Calculated mean nearest-neighbour distance and surface energy of films that contain palladium

Using LAMMPS with EAM, the mean nearest-neighbour distance and surface energy were computed for 9 films that contain palladium. The table below summarises the results.

\begin{tabular}{lrrrr}
\hline
crystal & crystal structure & film & mean nearest-neighbour distance (Å) & surface energy (J/m²) \\
\hline
Au3Pd(100) & C2/m & 9.4 Å & 2.77 & 1.1 \\
TaPd3(100) & I4/mmm & 5.9 Å & 2.68 & 1.6 \\
PdPt(11-20) & R-3m & 9.6 Å & 2.65 & 2.2 \\
CoNiPd(100) & I4mm & 6.6 Å & 2.50 & 1.9 \\
Pd3Pt2(100) & C2/m & 4.0 Å & 2.65 & 2.1 \\
Fe2CoPd(001) & Cmcm & 6.1 Å & 2.47 & 1.6 \\
Pd2Pt3(10-11) & R-3m & 4.8 Å & 2.59 & 2.2 \\
Au2Pd(001) & Cmcm & 4.1 Å & 2.72 & 1.2 \\
AuPd(11-20) & R-3m & 7.1 Å & 2.70 & 1.4 \\
\hline
\end{tabular}

The mean nearest-neighbour distance ranged from 2.47 Å for Fe2CoPd(001) to 2.77 Å for Au3Pd(100). The table showed a tendency for the surface energy to be lower in crystals where the mean nearest-neighbour distance was larger. This tendency did not hold for PdPt(11-20) and Fe2CoPd(001). Although PdPt(11-20) had the larger mean nearest-neighbour distance (2.65 Å against 2.47 Å), its surface energy of 2.2 J/m² was higher than the 1.6 J/m² of Fe2CoPd(001).